For 7 crystals of space group P-6m2, mean nearest-neighbour distance and formation energy were calculated with Quantum ESPRESSO at the PBE+D3 level, and the results are collected below. The mean atomic mass is not a calculated result but follows from the formula.

```json
[
  {"crystal": "K2ZnPbAs2", "mean atomic mass (u)": 83, "mean nearest-neighbour distance (Å)": 3.01, "formation energy (eV/atom)": -0.2135},
  {"crystal": "K2ZnHgAs2", "mean atomic mass (u)": 82, "mean nearest-neighbour distance (Å)": 2.90, "formation energy (eV/atom)": -0.3816},
  {"crystal": "AlBSbN", "mean atomic mass (u)": 43, "mean nearest-neighbour distance (Å)": 2.01, "formation energy (eV/atom)": 0.3097},
  {"crystal": "AlBAsN", "mean atomic mass (u)": 32, "mean nearest-neighbour distance (Å)": 1.88, "formation energy (eV/atom)": -0.1908},
  {"crystal": "GaBPN", "mean atomic mass (u)": 31, "mean nearest-neighbour distance (Å)": 1.85, "formation energy (eV/atom)": -0.1005},
  {"crystal": "AlBPN", "mean atomic mass (u)": 21, "mean nearest-neighbour distance (Å)": 1.83, "formation energy (eV/atom)": -0.4859},
  {"crystal": "AlBN2", "mean atomic mass (u)": 16, "mean nearest-neighbour distance (Å)": 1.66, "formation energy (eV/atom)": -0.4222}
]
```

The order by mean atomic mass is the same as the order by mean nearest-neighbour distance, for every crystal in the table. For mean nearest-neighbour distance, the range runs from 1.66 Å for AlBN2 up to 3.01 Å for K2ZnPbAs2. In the series AlBPN 1.83 Å, AlBAsN 1.88 Å, AlBSbN 2.01 Å, where one element moves down its group, the mean nearest-neighbour distance rises at each step.

From calculations of this kind alone, it cannot be said whether every one of these crystals can be made. Some exist only on paper.